Crystals of space group P-62m: Poisson's ratio, Debye temperature and minimum optical phonon frequency

For 10 crystals of space group P-62m, I calculated the Poisson's ratio, Debye temperature and minimum optical phonon frequency with PET-OMat-S, using UPET. The values are collected below.

```
crystal     Poisson's ratio  elastic Debye temperature (K)  min. optical phonon at Γ (cm⁻¹)
MnFeSb               0.4100                         205.08                             52.7
Pd6Si2Ge             0.3960                         268.68                             25.9
VCoSi                0.2816                         572.58                            107.1
Ta2NbC3              0.2809                         501.58                            117.3
Ta6Si2B              0.2610                         391.82                             69.5
ScAuP                0.4019                         208.51                             41.4
Ni6Si2C              0.3294                         511.14                            142.2
TiNbSi               0.2662                         517.46                            163.6
Ti3V3Si2Ge           0.3053                         492.59                            142.4
Y3VO6                0.3801                         343.97                            101.7
```

As a rule, though not without exceptions, a higher Debye temperature goes together with a lower Poisson's ratio in this table. An exception is VCoSi: its Debye temperature (572.58 K) is higher than that of Ta6Si2B (391.82 K), yet its Poisson's ratio (0.2816) is higher than that of Ta6Si2B (0.2610).